We look at 12 films with (110) faces. The table gives their minimum direct gap, ionisation energy and electron affinity. The values were calculated in VASP with HSE06. Before these calculations, the structures had been relaxed with r2SCAN.

| crystal | crystal structure | film | minimum direct gap (eV) | ionisation energy (eV) | electron affinity (eV) |
|---|---|---|---|---|---|
| ZnSnAs2(110) | I-42d | 10.3 Å | 1.07 | 5.245 | 4.3 |
| NaH(110) | rock salt | 8.5 Å | 4.38 | 4.732 | 1.1 |
| ScAlN2(110) | P4/mmm | 6.4 Å | 2.28 | 4.206 | 1.9 |
| ThPdSn(110) | half-Heusler | 14.2 Å | 0.37 | 3.613 | 3.3 |
| InSb(110) | zinc blende | 13.8 Å | 1.10 | 4.891 | 3.8 |
| Al7As5N2(110) | – | 14 Å, N at the surface | 0.55 | 5.049 | 4.5 |
| Ag2O3(110) | Fdd2 | 16.2 Å | 0.95 | 7.027 | 6.1 |
| BSi2As(110) | I-42d | 3.6 Å | 1.08 | 5.114 | 4.4 |
| K2O(110) | antifluorite | 6.7 Å | 1.97 | 3.264 | 1.4 |
| MgScGa(110) | half-Heusler | 9.0 Å | 0.47 | 4.137 | 3.7 |
| ScN(110) | zinc blende | 8.6 Å | 2.66 | 4.130 | 1.8 |
| YPtSb(110) | half-Heusler | 4.6 Å | 0.53 | 3.589 | 3.1 |

Ag2O3(110) has the largest electron affinity in the table, 6.1 eV. The smallest electron affinity belongs to NaH(110), with 1.1 eV. As a rule, the ionisation energy is higher in the crystals whose electron affinity is larger. The rule is not strict. Not every pair follows the trend. Take ThPdSn(110) and NaH(110), with an electron affinity of 3.3 eV and 1.1 eV. The ionisation energy values are 3.613 eV and 4.732 eV. So the ionisation energy of ThPdSn(110) is lower, against the trend. The tendency fails for Al7As5N2(110) and ZnSnAs2(110) too. For Al7As5N2(110), the electron affinity is 4.5 eV. For ZnSnAs2(110), it is 4.3 eV. So Al7As5N2(110) has the larger electron affinity. But the ionisation energy of Al7As5N2(110) is 5.049 eV, and that of ZnSnAs2(110) is 5.245 eV. The ionisation energy of Al7As5N2(110) is therefore lower. 3 crystals in the table contain arsenic. Their mean electron affinity is 4.4 eV. The other crystals have a mean electron affinity of 2.9 eV.